# Mean nearest-neighbour distance, Young's modulus and transverse speed of sound in crystals that contain gallium, calculated values

Calculated data: mean nearest-neighbour distance, Young's modulus and transverse speed of sound of 8 crystals that contain gallium. Method: PBEsol. Program: GPAW.

| crystal | structure | mean nearest-neighbour distance (Å) | Young's modulus (GPa) | transverse speed of sound (km/s) |
|---|---|---|---|---|
| Ca2LiGa | Heusler | 3.212 | 54.62 | 2.98 |
| KGa2In | Heusler | 3.115 | 28.67 | 1.42 |
| LuGaIn2 | P4/mmm | 3.081 | 83.97 | 1.87 |
| AlGa2Sb3 | P3m1 | 2.649 | 77.03 | 2.44 |
| Ga2InAs3 | I-4m2 | 2.500 | 87.35 | 2.52 |
| Ga2BSb3 | P3m1 | 2.454 | 93.81 | 2.55 |
| AgGaS2 | P3m1 | 2.430 | 74.01 | 2.24 |
| GaAlP2 | P-4m2 | 2.370 | 120.88 | 3.86 |

The largest mean nearest-neighbour distance is that of Ca2LiGa, at 3.212 Å. The smallest mean nearest-neighbour distance is that of GaAlP2, at 2.370 Å. Mean nearest-neighbour distance and Young's modulus tend to move in opposite directions. Where the mean nearest-neighbour distance is larger, the Young's modulus is mostly lower. LuGaIn2 goes against this: its mean nearest-neighbour distance is larger than that of AgGaS2 (3.081 Å against 2.430 Å), yet its Young's modulus is higher (83.97 GPa against 74.01 GPa).